Calculated maximum shift of a host atom, defect formation energy, maximum gap near the Fermi level and outward shift of the neighbours of point defects in crystals that contain aluminium

Listed in this table are 11 point defects in crystals that contain aluminium, together with their maximum shift of a host atom, defect formation energy, maximum gap near the Fermi level and outward shift of the neighbours. All values were calculated with PBE using VASP.

| crystal | crystal structure | defect | max. shift of a host atom (Å) | defect formation energy (eV) | max. gap near the Fermi level (eV) | mean outward shift of neighbours (Å) |
|---|---|---|---|---|---|---|
| Al2GaAs2P | P3m1 | Ga vacancy, cell of 23 atoms | 0.166 | 3.3 | 1.1 | −0.14 |
| ScAlSb2 | R3m | Al vacancy, cell of 27 atoms | 0.638 | 2.7 | 0.5 | −0.10 |
| YAl2GaN4 | P3m1 | N vacancy (next to 1 Al), cell of 31 atoms | 0.095 | 3.3 | 0.9 | −0.03 |
| Al5AgS8 | F-43m | Al vacancy (6-fold site), cell of 27 atoms | 0.181 | 5.0 | 1.4 | 0.03 |
| YSc6AlN8 | C2/m | N vacancy (next to 5 Sc and 1 Y), cell of 31 atoms | 0.102 | 3.4 | 0.5 | 0.08 |
| Sc3AlGa2N6 | C2/m | Sc vacancy (site 2 of 2), cell of 35 atoms | 0.135 | 8.1 | 1.6 | 0.11 |
| AlGa2As2P | I-4m2 | As-on-Al antisite, cell of 30 atoms | 0.139 | 2.3 | 0.5 | 0.14 |
| Al2GaN3 | Cm | Ga vacancy (site 2 of 2), cell of 35 atoms | 0.190 | 7.0 | 2.3 | 0.16 |
| Hf2VAlO8 | I-4 | Hf vacancy (site 1 of 2), cell of 23 atoms | 0.531 | 15.6 | 1.5 | 0.19 |
| AlN | wurtzite | Al vacancy, cell of 35 atoms | 0.221 | 9.1 | 3.1 | 0.20 |
| AlCl3 | R-3c | Cl vacancy, cell of 31 atoms | 0.257 | 3.5 | 3.0 | 0.22 |

Taken as a whole, the table shows a higher defect formation energy for crystals whose maximum gap near the Fermi level is larger. An exception is found in the Cl vacancy in AlCl3 and the Hf vacancy in Hf2VAlO8. The maximum gap near the Fermi level of the Cl vacancy in AlCl3 is larger (3.0 eV against 1.5 eV), but its defect formation energy, at 3.5 eV, is lower than that of the Hf vacancy in Hf2VAlO8, at 15.6 eV. The mean maximum gap near the Fermi level is 0.9 eV for the 3 crystals that contain scandium, as against 1.7 eV for the rest of the table.

Each defect is taken to be neutral. In computing its energy, atoms are exchanged with the pure elements.